Calculated densities of states at the Fermi level for crystals of space group R-3m

For 6 crystals of space group R-3m, densities of states at the Fermi level were calculated with SCAN using VASP 6.6.1. The results are given below. The crystal structures were relaxed beforehand with PBEsol. The mean atomic mass follows from the chemical formula and is therefore not an output of the calculations.

| crystal | DOS at the Fermi level (states/eV per atom) | mean atomic mass (u) |
|---|---|---|
| TaWC2 | 0.35 | 97.2 |
| TaCrC2 | 0.35 | 64.2 |
| LiWO2 | 0.18 | 55.7 |
| In2SbP | 0.48 | 95.6 |
| Al2SbP | 0.33 | 51.7 |
| Ga2SbP | 0.41 | 73.0 |

Of all entries, In2SbP has the highest density of states at the Fermi level, 0.48 states/eV per atom, and LiWO2 the lowest, 0.18 states/eV per atom. In general, where the density of states at the Fermi level is higher, the mean atomic mass is higher too.

Ga2SbP and TaWC2 deviate from this tendency. Ga2SbP has the higher density of states at the Fermi level of the two (0.41 states/eV per atom against 0.35 states/eV per atom), yet its mean atomic mass is lower than that of TaWC2 (73.0 u against 97.2 u). Going down the group in the series Al2SbP 0.33 states/eV per atom, Ga2SbP 0.41 states/eV per atom, In2SbP 0.48 states/eV per atom, the density of states at the Fermi level increases monotonically. Splitting the table into the 3 crystals that contain antimony and the remainder gives mean densities of states at the Fermi level of 0.41 states/eV per atom and 0.29 states/eV per atom, respectively.